A table of density of states near the Fermi level, maximum atomic spin moment and maximum shift of a host atom for point defects in crystals that contain manganese

We calculated the density of states near the Fermi level, maximum atomic spin moment and maximum shift of a host atom of 8 point defects in crystals that contain manganese with PBE, using VASP, and collected the results in the table.

```
crystal  crystal structure                               defect  DOS within 0.4 eV of the Fermi level (states/eV per atom)  max. spin moment of an atom (μB)  max. shift of a host atom (Å)
MnZn             CsCl type         Mn vacancy, cell of 31 atoms                                                        0.6                              3.58                          0.166
MnHg             CsCl type  Mn-on-Hg antisite, cell of 32 atoms                                                        0.7                              3.84                          0.141
MnAlAu2            Heusler         Mn vacancy, cell of 31 atoms                                                        0.4                              3.80                          0.118
MnPtSb        half-Heusler         Mn vacancy, cell of 23 atoms                                                        0.4                              3.81                          0.075
MnInNi2            Heusler         Mn vacancy, cell of 31 atoms                                                        0.7                              3.60                          0.053
MnPd             CsCl type  Mn-on-Pd antisite, cell of 32 atoms                                                        0.7                              3.91                          0.047
MnPt3           Cu3Au type  Pt-on-Mn antisite, cell of 32 atoms                                                        0.9                              3.83                          0.023
MnAlFe2            Heusler  Fe-on-Mn antisite, cell of 32 atoms                                                        0.9                              2.36                          0.004
```

Crystals with a higher density of states near the Fermi level mostly have a smaller maximum shift of a host atom. One pair that goes against it is the Mn-on-Hg antisite in MnHg (density of states near the Fermi level 0.7 states/eV per atom, maximum shift of a host atom 0.141 Å) and the Mn vacancy in MnPtSb (density of states near the Fermi level 0.4 states/eV per atom, maximum shift of a host atom 0.075 Å). The Mn-on-Hg antisite in MnHg has the higher density of states near the Fermi level, yet its maximum shift of a host atom is larger. Among these crystals, the Fe-on-Mn antisite in MnAlFe2 has the smallest maximum shift of a host atom (0.004 Å) and the Mn vacancy in MnZn the largest (0.166 Å).